# Computed values for crystals of space group R-3 that contain oxygen: minimum direct gap and volume per atom

Calculations with r2SCAN in VASP gave the minimum direct gap and volume per atom of 13 crystals of space group R-3 that contain oxygen. The table below shows the results.

| crystal | minimum direct gap (eV) | volume per atom (Å³) |
|---|---|---|
| KTaO3 | 5.13 | 15.28 |
| Ba2LaSbO6 | 4.84 | 16.13 |
| La4ZrSi2O12 | 4.37 | 11.83 |
| La2O3 | 4.28 | 18.80 |
| La2GaInO6 | 4.08 | 12.95 |
| LiSbO3 | 3.97 | 11.25 |
| Mg6TeSO12 | 3.87 | 10.25 |
| Mg6TeSeO12 | 3.65 | 10.59 |
| La2TiZnO6 | 3.48 | 12.31 |
| Li6MoO6 | 2.95 | 9.70 |
| MnGeO3 | 2.10 | 10.44 |
| VCuO3 | 0.75 | 9.89 |
| VAuO3 | 0.69 | 12.14 |

The volume per atom of La2O3 is 18.80 Å³. This is the largest value in the table. The volume per atom of Li6MoO6 is the smallest, at 9.70 Å³. Most crystals with a larger minimum direct gap also show a larger volume per atom. The tendency does not hold for Mg6TeSO12 and VAuO3. The minimum direct gap of Mg6TeSO12 is larger: 3.87 eV against 0.69 eV. But its volume per atom is smaller: 10.25 Å³ against 12.14 Å³.